**A look at defect formation energy and density of states near the Fermi level in point defects in crystals that contain carbon**

None of the values below were measured. The defect formation energy and density of states near the Fermi level of these 11 point defects in crystals that contain carbon were calculated with PBEsol in VASP.

```json
[
  {"crystal": "Sc2CO", "crystal structure": "R-3m", "defect": "O vacancy, cell of 27 atoms", "defect formation energy (eV)": 6.509, "DOS within 0.4 eV of the Fermi level (states/eV per atom)": 0.187},
  {"crystal": "Si2GeC", "crystal structure": "P-4m2", "defect": "Si-on-Ge antisite, cell of 32 atoms", "defect formation energy (eV)": -0.166, "DOS within 0.4 eV of the Fermi level (states/eV per atom)": 0.199},
  {"crystal": "Zr4Hf4C3N5", "crystal structure": "Cm", "defect": "Zr vacancy (site 2 of 4), cell of 31 atoms", "defect formation energy (eV)": 4.932, "DOS within 0.4 eV of the Fermi level (states/eV per atom)": 0.208},
  {"crystal": "Zr2Hf2C3N", "crystal structure": "R3m", "defect": "C vacancy (next to 6 Hf), cell of 31 atoms", "defect formation energy (eV)": 1.934, "DOS within 0.4 eV of the Fermi level (states/eV per atom)": 0.219},
  {"crystal": "ZnAl3C3", "crystal structure": "R3m", "defect": "C vacancy (next to 3 Al and 3 Zn), cell of 27 atoms", "defect formation energy (eV)": -1.382, "DOS within 0.4 eV of the Fermi level (states/eV per atom)": 0.237},
  {"crystal": "TiTaNbC3", "crystal structure": "Pm", "defect": "Ti vacancy (site 2 of 2), cell of 23 atoms", "defect formation energy (eV)": 6.504, "DOS within 0.4 eV of the Fermi level (states/eV per atom)": 0.272},
  {"crystal": "Zr3HfCN3", "crystal structure": "R3m", "defect": "Zr-on-Hf antisite, cell of 32 atoms", "defect formation energy (eV)": 0.056, "DOS within 0.4 eV of the Fermi level (states/eV per atom)": 0.289},
  {"crystal": "ScTaC2", "crystal structure": "Pmmn", "defect": "Ta vacancy, cell of 31 atoms", "defect formation energy (eV)": 9.540, "DOS within 0.4 eV of the Fermi level (states/eV per atom)": 0.301},
  {"crystal": "Hf2Ti2CN3", "crystal structure": "P4/mmm", "defect": "N vacancy (next to 4 Hf and 2 Ti), cell of 31 atoms", "defect formation energy (eV)": 3.705, "DOS within 0.4 eV of the Fermi level (states/eV per atom)": 0.360},
  {"crystal": "HfTiCO", "crystal structure": "R3m", "defect": "Ti-on-Hf antisite, cell of 28 atoms", "defect formation energy (eV)": 0.009, "DOS within 0.4 eV of the Fermi level (states/eV per atom)": 0.369},
  {"crystal": "W2C", "crystal structure": "P-31m", "defect": "C vacancy (site 1 of 2), cell of 26 atoms", "defect formation energy (eV)": 0.481, "DOS within 0.4 eV of the Fermi level (states/eV per atom)": 0.490}
]
```

The C vacancy in W2C tops the list for density of states near the Fermi level with 0.490 states/eV per atom, while the O vacancy in Sc2CO comes last with 0.187 states/eV per atom. In this table, defect formation energy and density of states near the Fermi level show no clear relation to each other.